Change in volume per atom and distance to the site's neighbours for a set of point defects in crystals that contain titanium

For 10 point defects in crystals that contain titanium, the change in volume per atom and distance to the site's neighbours were calculated with PBE+D3(BJ), using VASP, and are given in the following table.

| crystal | crystal structure | defect | change in volume (%) | mean distance to neighbours (Å) |
|---|---|---|---|---|
| Ti2Se3S | P3m1 | W-doped, cell of 24 atoms | −1.197 | 2.536 |
| ZrHfTiSe6 | P3m1 | 16.7% Br | 0.054 | 2.749 |
| TiPtTe2Se2 | P3m1 | 25% Bi | 0.060 | 2.761 |
| TiPb2S6 | P-3m1 | 4.17% N | −2.292 | 2.279 |
| TiAsCl | P3m1 | 25% S, −1% biaxial strain in the (0001) plane | −1.608 | 2.406 |
| HfTiSe2S2 | P-3m1 | 25% Br | 3.679 | 2.666 |
| ZrTiSe2S2 | P-3m1 | As-doped, cell of 24 atoms | −1.414 | 2.693 |
| ZrTiSn2S8 | P3m1 | 12.5% P | −1.093 | 2.486 |
| TiSnTe4 | P3m1 | Nb-doped, cell of 24 atoms | −0.152 | 2.822 |
| TiPd4Te6Se4 | P3m1 | 5.56% I | 0.660 | 2.779 |

The distance to the site's neighbours and the change in volume per atom tend to rise together across the table. An exception is Nb-doped TiSnTe4 compared with HfTiSe2S2 with 25% Br. Although Nb-doped TiSnTe4 has the larger distance to the site's neighbours, 2.822 Å against 2.666 Å, its change in volume per atom of −0.152 % is smaller than the 3.679 % of HfTiSe2S2 with 25% Br. Likewise, As-doped ZrTiSe2S2 has a larger distance to the site's neighbours than ZrTiSn2S8 with 12.5% P, at 2.693 Å compared with 2.486 Å, but the change in volume per atom of As-doped ZrTiSe2S2 (−1.414 %) is smaller than that of ZrTiSn2S8 with 12.5% P (−1.093 %).